# Density and volume per atom across crystals that contain nitrogen

This table holds density and volume per atom for 10 crystals that contain nitrogen. The values come from RPBE+D3(BJ) calculations in VASP. No calculation enters the mean atomic mass, which follows from the formula.

| crystal | density (g/cm³) | volume per atom (Å³) | mean atomic mass (u) |
|---|---|---|---|
| TaN (rock salt) | 16.7 | 9.67 | 97.5 |
| TaN (NiAs type) | 16.5 | 9.79 | 97.5 |
| TaN (P-62m) | 15.7 | 10.34 | 97.5 |
| TaN (WC type) | 15.2 | 10.62 | 97.5 |
| ZrBrN (Pmmn) | 5.4 | 19.12 | 61.7 |
| BN (zinc blende) | 3.6 | 5.73 | 12.4 |
| BN (wurtzite) | 3.6 | 5.75 | 12.4 |
| Si3N4 (P-43m) | 3.6 | 9.33 | 20.0 |
| AlN (wurtzite) | 3.5 | 9.72 | 20.5 |
| BN (R3m) | 2.5 | 8.19 | 12.4 |

- The volume per atom ranges from 5.73 Å³ for BN (zinc blende) to 19.12 Å³ for ZrBrN.
- The mean atomic mass tends to be higher where the volume per atom is larger.
- One exception: ZrBrN has a larger volume per atom than TaN (rock salt) (19.12 Å³ against 9.67 Å³), while its mean atomic mass is lower (61.7 u against 97.5 u).
- The mean atomic mass of TaN (NiAs type) is 97.5 u, that of AlN 20.5 u, although their volume per atom is nearly the same (9.79 Å³ against 9.72 Å³).
- Mean volume per atom: 6.56 Å³ for the 3 crystals that contain boron, 11.23 Å³ for the rest.